### Computed mean nearest-neighbour distance, ionisation energy, minimum direct gap and electron affinity across films with (100) faces

Collected below are 11 films with (100) faces and their mean nearest-neighbour distance, ionisation energy, minimum direct gap and electron affinity, each value the result of an r2SCAN calculation in VASP 6.6.1.

```
crystal       crystal structure    film  mean nearest-neighbour distance (Å)  ionisation energy (eV)  minimum direct gap (eV)  electron affinity (eV)
NaZnSb(100)              P4/nmm   6.6 Å                               2.8138                     3.7                     0.41                    3.38
CdHgS2(100)              Pca2_1   7.2 Å                               2.4602                     6.0                     1.67                    4.38
GeSnO4(100)               I-4m2   5.8 Å                               1.8792                     6.6                     2.05                    4.83
ZnCdTe2(100)             Pmn2_1   9.0 Å                               2.6518                     5.6                     2.27                    3.38
ThSeO(100)               P4/nmm   6.0 Å                               2.5212                     5.0                     2.37                    2.59
HfSnO4(100)                Cmmm   6.7 Å                               1.9968                     8.0                     2.39                    5.67
BPS4(100)                   I-4  10.6 Å                               1.9375                     5.8                     2.58                    3.33
HfTiO4(100)               I-4m2   5.8 Å                               1.8908                     6.9                     3.23                    3.93
Ta2ZnO6(100)           P4_2/mnm   7.1 Å                               1.8960                     7.7                     3.61                    4.16
TiO2(100)                rutile   4.6 Å                               1.8217                     8.3                     3.64                    4.69
Al2O3(100)                 C2/m  22.9 Å                               1.7833                     7.1                     5.50                    1.86
```

As a rule, the minimum direct gap falls as the mean nearest-neighbour distance rises in this table. The tendency has exceptions, among them HfSnO4(100) and GeSnO4(100). Although the mean nearest-neighbour distance of HfSnO4(100) is larger, at 1.9968 Å against 1.8792 Å, its minimum direct gap is larger: 2.39 eV against 2.05 eV. Looking at minimum direct gap alone, Al2O3(100) leads with 5.50 eV, and NaZnSb(100) trails with 0.41 eV.